### Computed density of states near the Fermi level and net spin moment per atom of crystals of space group Cmmm

For 9 crystals of space group Cmmm, LDA calculations in Quantum ESPRESSO 7.5 yield the density of states near the Fermi level and net spin moment per atom shown in the table. The structures are relaxed with PBEsol first and then used as they are. Unlike the other columns, the mean atomic mass follows from the formula rather than from the calculations.

| crystal | DOS within 0.2 eV of the Fermi level (states/eV per atom) | mean atomic mass (u) | net moment per atom (μB) |
|---|---|---|---|
| VFeO4 | 0.73 | 28.5 | 0.259 |
| NbVO4 | 0.61 | 34.6 | 0.295 |
| NbRuO4 | 0.70 | 43.0 | 0.001 |
| Mn2Co2N | 0.79 | 48.3 | 1.297 |
| Mn2Zn2N | 0.87 | 50.9 | 0.593 |
| FeCo | 0.96 | 57.4 | 2.154 |
| Fe4Co5Pd | 1.38 | 62.4 | 1.461 |
| Co2NiPd | 1.16 | 70.7 | 1.131 |
| NbVSe4 | 0.76 | 76.6 | 0.001 |

Crystals with a higher density of states near the Fermi level mostly have a larger net spin moment per atom as well. Compare NbVSe4 and NbVO4. The density of states near the Fermi level of NbVSe4 is higher, 0.76 states/eV per atom against 0.61 states/eV per atom, yet its net spin moment per atom of 0.001 μB is smaller than the 0.295 μB of NbVO4. The 4 crystals that contain cobalt have a mean net spin moment per atom of 1.511 μB, the others 0.230 μB.